Listed below are the formation energies of 10 crystals of space group P4/mmm. The values were calculated with VASP at the optB86b-vdW level. The values of the mean atomic mass are derived from the composition alone and are not results of the calculations.

| crystal | mean atomic mass (u) | formation energy (eV/atom) |
|---|---|---|
| Al7Sn | 38 | 0.074 |
| NiCu | 61 | 0.044 |
| NbMo3 | 95 | -0.075 |
| Al5RhMo2 | 54 | -0.226 |
| CdSn3Pb2Te6 | 137 | -0.332 |
| HfNbGe2 | 104 | -0.352 |
| HfNbSi2 | 82 | -0.372 |
| Na2CaIN | 45 | -0.793 |
| HfNbC2 | 74 | -0.837 |
| YScN2 | 40 | -1.979 |

A clear connection between formation energy and mean atomic mass cannot be established from these data. Among the crystals listed, Al7Sn exhibits the highest formation energy, at 0.074 eV/atom, while YScN2 exhibits the lowest, at -1.979 eV/atom. The series HfNbC2 -0.837 eV/atom, HfNbSi2 -0.372 eV/atom, HfNbGe2 -0.352 eV/atom shows the formation energy growing at each step as one element is replaced by the next heavier member of its group.